Crystals of two elements: density, mean nearest-neighbour distance and minimum direct gap

Here, 12 crystals of two elements are listed with their density, mean nearest-neighbour distance and minimum direct gap. Each value was computed with BLYP in SIESTA 5.4.2.

| crystal | structure | density (g/cm³) | mean nearest-neighbour distance (Å) | minimum direct gap (eV) |
|---|---|---|---|---|
| Na3P | P6_3/mmc | 1.70 | 2.920 | 0.5 |
| Ta2O5 | I4/mmm | 5.36 | 1.932 | 1.6 |
| B6As | R-3m | 3.37 | 1.819 | 2.4 |
| Ta2O5 | Cm | 7.73 | 1.956 | 2.9 |
| Ta2O5 | C2/c | 8.27 | 1.910 | 3.1 |
| CdF2 | fluorite | 5.84 | 2.404 | 3.4 |
| InF3 | ReO3 type | 3.79 | 2.111 | 3.5 |
| HfO2 | P4_2/mnm | 8.90 | 2.116 | 3.7 |
| AlN | zinc blende | 3.10 | 1.925 | 4.2 |
| Si3N4 | I-43d | 3.30 | 1.775 | 4.2 |
| HfO2 | Pca2_1 | 9.91 | 2.081 | 4.5 |
| SrF2 | fluorite | 4.02 | 2.563 | 6.7 |

The table spans values of the mean nearest-neighbour distance from 1.775 Å to 2.920 Å. The top value is found for Na3P. The bottom value is found for Si3N4. The mean nearest-neighbour distance does not show a clear connection to the density here. InF3 has a mean nearest-neighbour distance of 2.111 Å, and HfO2 (P4_2/mnm) has 2.116 Å. These are nearly the same. Their values of density, 3.79 g/cm³ and 8.90 g/cm³, are clearly different.